Listed below are the calculated surface energy and mean nearest-neighbour distance of 8 films with (001) faces. The calculations were done with MACE-MPA-0 in MACE.

```
crystal      crystal structure    film  surface energy (J/m²)  mean nearest-neighbour distance (Å)
InBi(001)               P4/nmm  10.0 Å                   0.13                               3.0945
PdSe2(001)                Pa-3   9.4 Å                   0.19                               2.4611
Mg2Zn(001)                C2/m  21.3 Å                   0.68                               2.8030
CaO(001)             rock salt  19.4 Å                   0.68                               2.3893
LiInO2(001)           I4_1/amd   7.1 Å                   0.81                               2.1971
NiSi(001)                P2_13  13.4 Å                   1.24                               2.3344
HfGe2(001)                Cmcm   7.5 Å                   1.37                               2.6476
MgSiO3(001)               C2/m  16.7 Å                   1.38                               1.7091
```

Looking down the table, one sees that the surface energy mostly runs opposite to the mean nearest-neighbour distance: crystals with a larger mean nearest-neighbour distance usually have a lower surface energy. The trend does not hold for HfGe2(001) and CaO(001). Although HfGe2(001) has the larger mean nearest-neighbour distance of the two (2.6476 Å against 2.3893 Å), its surface energy is higher than that of CaO(001) (1.37 J/m² against 0.68 J/m²).